This table holds calculated minimum direct gap and ionisation energy for 7 films that contain carbon. The calculations used LDA and were run in GPAW 26.7.0.

| crystal | crystal structure | film | minimum direct gap (eV) | ionisation energy (eV) |
|---|---|---|---|---|
| HfSiC2(11-20) | P3m1 | 8.3 Å | 1.3 | 4.1 |
| NaCNO(11-20) | R3m | 5.2 Å | 4.4 | 6.2 |
| SiC(110) | zinc blende | 9.2 Å, H-capped | 1.9 | 5.3 |
| Ge3C(11-20) | P3m1 | 7.2 Å | 0.5 | 4.9 |
| Si2GeC(100) | Pmn2_1 | 6.7 Å | 0.7 | 5.0 |
| CO2(100) | P4_12_12 | 9.9 Å | 4.4 | 8.4 |
| Si2Ge5C(11-20) | P3m1 | 3.8 Å | 0.5 | 5.0 |

Mean minimum direct gap: 0.6 eV for the 3 crystals that contain germanium, 3.0 eV for the rest. A higher ionisation energy tends to go with a larger minimum direct gap. This is a tendency, not a strict rule. An exception: Si2Ge5C(11-20) has a higher ionisation energy than HfSiC2(11-20) (5.0 eV against 4.1 eV), yet its minimum direct gap of 0.5 eV is smaller than the 1.3 eV of HfSiC2(11-20).